Table of ionisation energy and minimum direct gap: single layers

This table holds ionisation energy and minimum direct gap of 10 single layers. Each value is a PBE0@PBE result from GPAW. These calculations used structures already relaxed with rev-vdW-DF2.

| crystal | ionisation energy (eV) | minimum direct gap (eV) |
|---|---|---|
| SnPbO2 | 5.67 | 4.2 |
| InI | 5.62 | 3.6 |
| GeSnBi4Te8 | 5.45 | 1.9 |
| ZrSnF6 | 8.13 | 7.1 |
| WO2 | 7.13 | 3.3 |
| GeSnSeS | 5.29 | 2.3 |
| GeI2 | 6.64 | 4.0 |
| AlTlBr4 | 7.32 | 4.8 |
| CdPSe3 | 6.58 | 3.2 |
| PbO | 5.82 | 4.3 |

8.13 eV for ZrSnF6 is the highest ionisation energy listed. The lowest is 5.29 eV, for GeSnSeS. Crystals with a higher ionisation energy mostly have a larger minimum direct gap as well. Against the trend, WO2 has a higher ionisation energy than SnPbO2, 7.13 eV against 5.67 eV, and a minimum direct gap that is smaller, 3.3 eV against 4.2 eV. Split the table into the 3 crystals that contain germanium and the rest. The mean ionisation energy is 5.79 eV in the first group and 6.61 eV in the second.